The gap between filled and empty levels, defect formation energy, outward shift of the neighbours and maximum shift of a host atom of 11 point defects in crystals that contain selenium were computed with PBEsol in the unnamed plane-wave code. The table collects the results.

| crystal | crystal structure | defect | gap between filled and empty levels (eV) | defect formation energy (eV) | mean outward shift of neighbours (Å) | max. shift of a host atom (Å) |
|---|---|---|---|---|---|---|
| Zn3Te2Se | I-4m2 | Se vacancy, cell of 29 atoms | 1.46 | 3.3 | 0.03 | 0.77 |
| MgZn3Se2S2 | P3m1 | Zn-on-Mg antisite, cell of 32 atoms | 1.43 | 1.2 | −0.08 | 0.09 |
| Zn6Se5S | P3m1 | Se vacancy (site 2 of 5), cell of 35 atoms | 1.41 | 3.6 | −0.42 | 0.64 |
| W4SeS7 | – | S vacancy (site 1 of 3), sheet, cell of 35 atoms | 1.34 | 3.1 | −0.03 | 0.09 |
| TaCu3Se4 | P-43m | Se vacancy, cell of 31 atoms | 1.29 | 3.9 | −0.22 | 0.33 |
| InAgSe2 | I-42d | Ag-on-In antisite, cell of 32 atoms | 0.00 | 2.0 | −0.04 | 0.10 |
| BaLiAgGeSe4 | I-4 | Li vacancy, cell of 31 atoms | 0.00 | 2.2 | 0.01 | 0.27 |
| HgSe | I-4m2 | Hg vacancy, −0.75% biaxial strain in the (001) plane, cell of 31 atoms | 0.00 | 1.4 | −0.27 | 0.27 |
| ZnHgSeS | R3m | Zn vacancy (next to 4 S), cell of 47 atoms | 0.00 | 3.1 | 0.03 | 0.30 |
| Sr2ZrCu2Se5 | C2/m | Cu vacancy, cell of 29 atoms | 0.00 | 0.6 | −0.07 | 0.13 |
| Ge5SnSe6 | Pm | Se vacancy (site 2 of 4), cell of 23 atoms | 0.00 | 2.2 | −0.16 | 0.63 |

The outward shift of the neighbours and the maximum shift of a host atom show no clear relation in this table.

All defects are neutral, and their energies refer to exchange of atoms with the pure elements.